### Calculated density and formation energy of crystals of three elements

For 9 crystals of three elements, the density and formation energy were calculated with LDA in VASP 6.6.1. The values are given below.

| crystal | structure | density (g/cm³) | formation energy (eV/atom) |
|---|---|---|---|
| W2Si3Ge | I4_1md | 10.674 | -0.3159 |
| In2Cu3Ag3 | Pm | 10.156 | 0.0091 |
| TaNbSi | P3m1 | 9.882 | -0.0458 |
| SnPbO3 | cubic perovskite | 9.407 | -1.7081 |
| Li2CuBi | Heusler | 7.587 | -0.2283 |
| ZrTiN2 | R-3m | 6.686 | -2.1379 |
| YSc2N3 | P2_1/m | 5.120 | -2.1965 |
| Mg3Zn5O8 | Pm | 4.780 | -2.2005 |
| Al2Ga3P5 | Cm | 3.496 | -0.4883 |

Density: maximum for W2Si3Ge (10.674 g/cm³), minimum for Al2Ga3P5 (3.496 g/cm³). Crystals with a higher density mostly have a higher formation energy as well. W2Si3Ge and TaNbSi run against this. W2Si3Ge has the higher density (10.674 g/cm³ against 9.882 g/cm³), but its formation energy, -0.3159 eV/atom, is lower than the -0.0458 eV/atom of TaNbSi. An exception is also observed between ZrTiN2 and Al2Ga3P5. With density values of 6.686 g/cm³ and 3.496 g/cm³, the higher density belongs to ZrTiN2. However, the formation energy of ZrTiN2 (-2.1379 eV/atom) is lower than that of Al2Ga3P5 (-0.4883 eV/atom).